For 13 crystals that contain iodine, we compute the Young's modulus, Poisson's ratio, band gap and mean nearest-neighbour distance with LDA, using CP2K, and collect the results in the table below.

```
crystal            Young's modulus (GPa)  Poisson's ratio  band gap (eV)  mean nearest-neighbour distance (Å)
LaAsI6 (R3)                         15.8           0.2967            2.4                               2.8896
AsI3 (P-31m)                        16.9           0.2970            1.7                               2.8441
SbI3 (P-31m)                        17.3           0.2802            1.6                               3.0135
AgSbI4 (P3m1)                       20.8           0.4005            0.0                               3.0219
CdPbI4 (P3m1)                       22.3           0.2966            1.7                               3.0709
ScAgI4 (P2/m)                       23.3           0.2949            0.6                               2.8631
ZnI2 (P4_2/nmc)                     23.6           0.2831            2.2                               2.5994
ScI3 (P-31m)                        23.7           0.2383            1.8                               2.8367
Bi2PICl2 (Pmn2_1)                   25.6           0.3213            0.8                               2.7311
VI2 (CdI2 type)                     35.5           0.2569            0.7                               2.7804
LaSc2S4I (P4/mmm)                   41.0           0.3846            0.4                               2.5620
AsTeI (P3m1)                        44.3           0.2453            1.0                               2.8602
LaYI2O2 (Imma)                      59.8           0.2254            3.5                               2.6075
```

The highest Young's modulus we find is that of LaYI2O2, 59.8 GPa, and the lowest Young's modulus is that of LaAsI6, 15.8 GPa. Crystals with a larger mean nearest-neighbour distance tend to have a lower Young's modulus.

The trend breaks for AsTeI and ZnI2. Although the mean nearest-neighbour distance of AsTeI is larger (2.8602 Å, compared with 2.5994 Å for ZnI2), the Young's modulus of AsTeI is higher (44.3 GPa, compared with 23.6 GPa). CdPbI4 and LaAsI6 also break the trend. The mean nearest-neighbour distance of CdPbI4 is larger (3.0709 Å versus 2.8896 Å), yet CdPbI4 has a higher Young's modulus, 22.3 GPa against 15.8 GPa.